# Results for films that contain aluminium: work function and density of states near the Fermi level

We calculated work function and density of states near the Fermi level for 8 films that contain aluminium. All values come from SCAN calculations carried out in GPAW. All crystals were first relaxed with PBE, and the calculations were then performed on the relaxed structures.

| crystal | crystal structure | film | work function (eV) | DOS within 0.2 eV of the Fermi level (states/eV per atom) |
|---|---|---|---|---|
| Al3Co2Ag2(010) | Cm | 7.1 Å | 4.252 | 0.97 |
| TiAl3Pt(001) | – | 10 Å, Pt at the surface | 4.892 | 0.68 |
| VAl(110) | P4/mmm | 15.1 Å | 4.343 | 0.59 |
| TiAl4(001) | – | 10 Å, Al at the surface | 3.800 | 0.57 |
| GaAlAs2(110) | P4/mmm | 13.4 Å | 4.798 | 0.55 |
| Al2NiPt(100) | Pmn2_1 | 8.3 Å | 4.899 | 0.43 |
| Al2Ga(001) | I4/mmm | 17.6 Å | 4.311 | 0.38 |
| NaAlGe(100) | P4/nmm | 6.3 Å | 3.725 | 0.29 |

Sorting the crystals by work function does not bring any clear order into their densities of states near the Fermi level. Among these crystals, Al2NiPt(100) has the largest work function, 4.899 eV, and NaAlGe(100) has the smallest, 3.725 eV.